## Density, band gap and volume per atom of crystals that contain sodium

For 8 crystals that contain sodium I calculated the density, band gap and volume per atom with r2SCAN in VASP. The results are in the table that follows. Mean atomic masses are taken from the formulas, not from the calculations.

```
crystal            structure  density (g/cm³)  mean atomic mass (u)  band gap (eV)  volume per atom (Å³)
Na2TaBr6               Fm-3m            4.263                  78.5          0.000                30.575
Na3AgGe2S6                P1            2.943                  42.9          1.943                24.191
Na3LiCl4               Pm-3m            2.183                  27.2          6.249                20.697
NaCuSe                P4/nmm            4.923                  55.2          0.609                18.608
NaLaO2                  R-3m            5.044                  48.5          4.678                15.959
NaTi2BiO6               C2/m            4.603                  42.4          3.138                15.286
NaScHf2O6               Amm2            6.420                  52.1          3.796                13.474
NaHgH3      cubic perovskite            6.094                  45.3          0.000                12.350
```

The density ranges from 2.183 g/cm³ for Na3LiCl4 to 6.420 g/cm³ for NaScHf2O6. In general, a higher density goes with a smaller volume per atom in this set, with some exceptions. Not every crystal fits. Compared with Na3LiCl4, Na2TaBr6 has a higher density (4.263 g/cm³ versus 2.183 g/cm³) but a larger volume per atom (30.575 Å³ versus 20.697 Å³). Na2TaBr6 is the denser of the two even with the larger volume per atom. The reason is the mean atomic mass, which is 78.5 u for Na2TaBr6 and 27.2 u for Na3LiCl4. Taking only the 3 crystals that contain oxygen, I get a mean density of 5.356 g/cm³, compared with 4.081 g/cm³ for all other entries.